Results on elastic constant C13, Young's modulus, elastic constant C33 and maximum zone-centre phonon frequency without LO shift for crystals of space group R-3

The following table gives calculated values for 13 crystals of space group R-3. The elastic constant C13, Young's modulus, elastic constant C33 and maximum zone-centre phonon frequency without LO shift were computed with MACE-MPA-0, and all runs were performed with MACE 0.3.16.

| crystal | C13 (GPa) | Young's modulus (GPa) | C33 (GPa) | max. phonon at Γ, no LO shift (cm⁻¹) |
|---|---|---|---|---|
| LaScB2O6 | 88 | 125 | 154.4 | 1180 |
| AlGaS3 | 48 | 63 | 150.7 | 353 |
| ZnHgC2O6 | 68 | 66 | 118.7 | 1333 |
| ZnGeCl6 | 18 | 26 | 59.9 | 300 |
| ZnPbCl6 | 16 | 29 | 50.6 | 251 |
| Na2ReMoO6 | 83 | 115 | 164.9 | 638 |
| GaInS3 | 49 | 59 | 124.8 | 320 |
| TiHgB2O6 | 67 | 81 | 124.3 | 1146 |
| W6Mo | 269 | 388 | 541.1 | 222 |
| Ni6Pd | 120 | 220 | 360.7 | 243 |
| Li2NbOsN6 | 55 | 102 | 139.1 | 814 |
| ZnSnCl6 | 15 | 31 | 58.2 | 307 |
| ZnSiCl6 | 19 | 27 | 71.4 | 323 |

Where the Young's modulus is higher, the elastic constant C13 is usually higher too. One departure from the trend concerns Li2NbOsN6 and ZnHgC2O6. With a Young's modulus of 102 GPa, Li2NbOsN6 lies above ZnHgC2O6 at 66 GPa, but its elastic constant C13, 55 GPa, is lower than that of ZnHgC2O6, 68 GPa.

The tendency is not followed by ZnSnCl6 and ZnGeCl6 either. For ZnSnCl6 the Young's modulus is 31 GPa and for ZnGeCl6 it is 26 GPa, so that ZnSnCl6 has the higher Young's modulus. Its elastic constant C13, however, is lower: 15 GPa for ZnSnCl6 against 18 GPa for ZnGeCl6. The Young's modulus ranges from 26 GPa for ZnGeCl6 to 388 GPa for W6Mo. The series ZnSiCl6 27 GPa, ZnGeCl6 26 GPa, ZnSnCl6 31 GPa, ZnPbCl6 29 GPa differs only in one element, taken from successive rows of the same group. Its Young's modulus, however, does not vary monotonically.